Calculated ionisation energy, electron affinity and band gap for 8 films with (110) faces are given in the table. The calculations used HSE06@PBE as implemented in GPAW. These values refer to structures relaxed beforehand with LDA.

```
crystal        crystal structure                     film  ionisation energy (eV)  electron affinity (eV)  band gap (eV)
CsCl(110)              CsCl type                   16.8 Å                     6.4                    0.71          5.743
CsKO(110)           half-Heusler                    9.3 Å                     3.4                    1.03          2.323
Si2N2O(110)                    –   14 Å, N at the surface                     7.7                    2.39          5.284
KNa2AgH4(110)                  –  10 Å, Ag at the surface                     4.8                    2.63          2.189
SiO2(110)                 rutile                    8.8 Å                     9.1                    3.44          5.621
CdTe(110)            zinc blende                   11.3 Å                     5.6                    3.50          2.095
InP(110)                       –   12 Å, P at the surface                     5.6                    3.77          1.787
PbSe(110)              rock salt                   17.4 Å                     4.8                    3.80          0.965
```

At the upper end of the electron affinity values is PbSe(110) with 3.80 eV. At the lower end is CsCl(110) with 0.71 eV. On the whole, the electron affinity runs against the band gap: where the band gap is larger, the electron affinity is usually smaller. An exception is SiO2(110): its band gap (5.621 eV) is larger than that of CsKO(110) (2.323 eV), yet its electron affinity (3.44 eV) is larger than that of CsKO(110) (1.03 eV).